**Films that contain silicon: calculated surface energy and work function**

For this numerical experiment the surface energy and work function of 12 films that contain silicon were calculated with PBEsol, using VASP 6.6.1, and the results are collected in the following table.

```
crystal          crystal structure    film  surface energy (J/m²)  work function (eV)
TaW3Si8(010)                  Cmmm   7.9 Å                  2.591                 4.5
VW2Si6(010)                   Immm   3.9 Å                  2.588                 4.4
TaSiAs(100)                 P4/nmm   7.0 Å                  2.149                 4.6
TiVSi4(010)                   Amm2   5.2 Å                  2.147                 4.6
HfTiSi4(001)                  P2/c   4.2 Å                  2.143                 3.7
Co2NiSi6(10-10)              P-3m1   6.5 Å                  2.124                 4.9
Si3Ge2C3(110)                 Fmm2  11.9 Å                  1.732                 4.8
NiPt5Si3(010)                 Amm2  11.3 Å                  1.714                 5.2
PdSi(010)                     Pnma   3.5 Å                  1.564                 4.7
HfNiSiGe(100)               Pmn2_1   5.8 Å                  1.470                 4.3
Si2C(100)                     Imma   7.7 Å                  1.355                 4.5
Ni2SiGe(100)                  P2_1  13.7 Å                  0.769                 4.6
```

Of all the crystals listed, TaW3Si8(010) shows the highest surface energy (2.591 J/m²) and Ni2SiGe(100) the lowest (0.769 J/m²). Comparing the surface energy with the work function, we find no consistent pattern in these data.

With surface energy values of 2.143 J/m² and 2.124 J/m², HfTiSi4(001) and Co2NiSi6(10-10) are nearly equal in this respect, while their work function values, 3.7 eV and 4.9 eV, are clearly apart. Averaged over the 3 crystals that contain germanium, the surface energy comes to 1.324 J/m², compared with 2.042 J/m² for the others.